**Data brief on crystals of space group P2_1 that contain germanium: lattice parameter a and density of states near the Fermi level**

For 6 crystals of space group P2_1 that contain germanium, I give the lattice parameter a and density of states near the Fermi level below. These are calculated values, obtained with r2SCAN as implemented in the unnamed code.

```
crystal   a (Å)  DOS within 0.2 eV of the Fermi level (states/eV per atom)
NiPdSiGe  4.563                                                        0.3
CoIrSiGe  4.678                                                        0.3
Ni2SiGe   4.585                                                        0.3
Mn2SiGe   4.658                                                        0.4
Mo2SiGe   4.918                                                        0.6
Re2SiGe   4.833                                                        0.7
```

Crystals with a higher density of states near the Fermi level mostly have a larger lattice parameter a as well, though not in every case. Compare Mn2SiGe with CoIrSiGe: Mn2SiGe has the higher density of states near the Fermi level (0.4 states/eV per atom versus 0.3 states/eV per atom), but a lattice parameter a (4.658 Å) that is smaller than that of CoIrSiGe (4.678 Å).